Quantum ESPRESSO was used with PBE to calculate net spin moments per atom. The calculations cover 7 crystals that contain titanium. The table below gives the results. The calculations start from structures that had already been relaxed with PBEsol. Unlike the other values, the mean atomic mass requires no calculation. The formula determines it.

```
crystal	mean atomic mass (u)	net moment per atom (μB)
Ti3VO8 (P6_3mc)	26.9	0.083
TiVO4 (I4_1md)	27.1	0.167
Ti2AlFeO6 (R-3)	27.5	0.300
TiMnO3 (R-3)	30.2	0.000
TiFe2O4 (spinel)	31.9	1.143
HfTiFeNiO6 (R3)	43.7	0.438
TiCo3 (Cu3Au type)	56.2	0.689
```

The net spin moment per atom is largest for TiFe2O4 (1.143 μB) and smallest for TiMnO3 (0.000 μB). Crystals with a higher mean atomic mass mostly have a larger net spin moment per atom as well.

The tendency does not hold for every pair. For TiMnO3, the mean atomic mass is higher than for TiVO4 (30.2 u and 27.1 u), but the net spin moment per atom is smaller (0.000 μB and 0.167 μB). The 3 crystals that contain iron have a mean net spin moment per atom of 0.627 μB. The other crystals have a mean net spin moment per atom of 0.235 μB.